Crystals that contain bismuth and their calculated band gap, mean nearest-neighbour distance and density

The following table covers 6 crystals that contain bismuth. Their band gap, mean nearest-neighbour distance and density are not measured values but results of PBEsol+D3(BJ) calculations that I carried out with GPAW 26.7.0. The column of mean atomic masses is derived from the formulas alone.

<table>
<tr><th>crystal</th><th>structure</th><th>mean atomic mass (u)</th><th>band gap (eV)</th><th>mean nearest-neighbour distance (Å)</th><th>density (g/cm³)</th></tr>
<tr><td>B6Bi</td><td>R-3m</td><td>39</td><td>0.877</td><td>1.81</td><td>6.25</td></tr>
<tr><td>Ca3BiN</td><td>Pm-3m</td><td>69</td><td>0.275</td><td>2.59</td><td>5.21</td></tr>
<tr><td>Ag2AuBi</td><td>P-6m2</td><td>155</td><td>0.000</td><td>2.85</td><td>13.23</td></tr>
<tr><td>Cs2AgBiBr6</td><td>Fm-3m</td><td>106</td><td>0.996</td><td>2.96</td><td>5.23</td></tr>
<tr><td>BiSb</td><td>R3m</td><td>165</td><td>0.000</td><td>2.99</td><td>9.03</td></tr>
<tr><td>LuBi</td><td>rock salt</td><td>192</td><td>0.000</td><td>3.02</td><td>11.56</td></tr>
</table>

As a tendency, the density and the band gap run in opposite directions: the crystals whose density is higher mostly have a band gap that is smaller. The tendency does not hold for B6Bi and Ca3BiN. The density is 6.25 g/cm³ for B6Bi and 5.21 g/cm³ for Ca3BiN, so it is higher for B6Bi, whereas the band gap of B6Bi (0.877 eV) is larger than that of Ca3BiN (0.275 eV). Among these crystals, the density reaches its maximum of 13.23 g/cm³ for Ag2AuBi and its minimum of 5.21 g/cm³ for Ca3BiN.